The entries in the table are the minimum direct gaps of 7 crystals that contain silicon, computed with LDA in SIESTA. The geometries entering these calculations come from an earlier relaxation with PBE. The column with the mean atomic mass is taken from the formula of each crystal rather than computed.

| crystal | structure | mean atomic mass (u) | minimum direct gap (eV) |
|---|---|---|---|
| Si2Sn | I-4m2 | 58.3 | 0.297 |
| HfSiC2 | P3m1 | 57.6 | 1.165 |
| HfSi2SnO8 | I-4m2 | 40.1 | 2.276 |
| Si7SnC8 | R3m | 25.7 | 2.282 |
| BaSiN2 | Cmce | 48.4 | 2.881 |
| ScTaSi2O8 | I-4 | 34.2 | 3.443 |
| Si5GeN8 | Pm | 23.2 | 3.959 |

Of the crystals listed, Si5GeN8 has the largest minimum direct gap, 3.959 eV, and Si2Sn the smallest, 0.297 eV. On the whole, the mean atomic mass is lower where the minimum direct gap is larger. An exception is found in BaSiN2 and HfSi2SnO8, where the crystal with the larger minimum direct gap, BaSiN2 (2.881 eV against 2.276 eV), has the higher mean atomic mass, 48.4 u against 40.1 u. Taking the 3 crystals that contain tin as one group and the rest as another, the mean minimum direct gap comes to 1.618 eV and 2.862 eV. In minimum direct gap, HfSi2SnO8 and Si7SnC8 hardly differ (2.276 eV against 2.282 eV). In mean atomic mass, however, they are well apart, at 40.1 u and 25.7 u.